## The maximum atomic spin moment, density of states near the Fermi level and Fermi velocity of crystals that contain nickel

The table below gives the maximum atomic spin moment, density of states near the Fermi level and Fermi velocity of 9 crystals that contain nickel, calculated with optB88-vdW in SIESTA 5.4.2. The geometries were taken from an earlier relaxation with PBE.

```
crystal           max. spin moment of an atom (μB)  DOS within 0.2 eV of the Fermi level (states/eV per atom)  mean Fermi velocity (×10⁵ m/s)
MnNiAs2 (P-3m1)                               2.52                                                        0.6                            4.65
BeFeNi2 (P4/mmm)                              2.61                                                        0.5                            4.20
NiPt (R-3m)                                   0.77                                                        1.5                            3.20
MnFeNi2 (Pmmm)                                3.33                                                        0.9                            3.02
NiAu (R-3m)                                   0.41                                                        1.3                            2.90
NiRu (Cmmm)                                   0.00                                                        1.8                            2.80
Ni3Pt (P2/m)                                  0.68                                                        1.4                            2.69
NiCu (P4/nmm)                                 0.40                                                        1.1                            2.57
Ni3Ir (R-3m)                                  0.65                                                        1.8                            2.32
```

Where the maximum atomic spin moment is larger, the Fermi velocity is generally higher too. One departure from the tendency involves Ni3Ir and NiRu. Although Ni3Ir has the larger maximum atomic spin moment of the two, at 0.65 μB against 0.00 μB, its Fermi velocity of 2.32 ×10⁵ m/s is lower than the 2.80 ×10⁵ m/s of NiRu. Another exception is found for MnFeNi2 and MnNiAs2. Of the two, MnFeNi2 has the larger maximum atomic spin moment, at 3.33 μB against 2.52 μB, but its Fermi velocity (3.02 ×10⁵ m/s) is lower than that of MnNiAs2 (4.65 ×10⁵ m/s). Of the crystals listed, MnFeNi2 has the largest maximum atomic spin moment (3.33 μB) and NiRu the smallest maximum atomic spin moment (0.00 μB).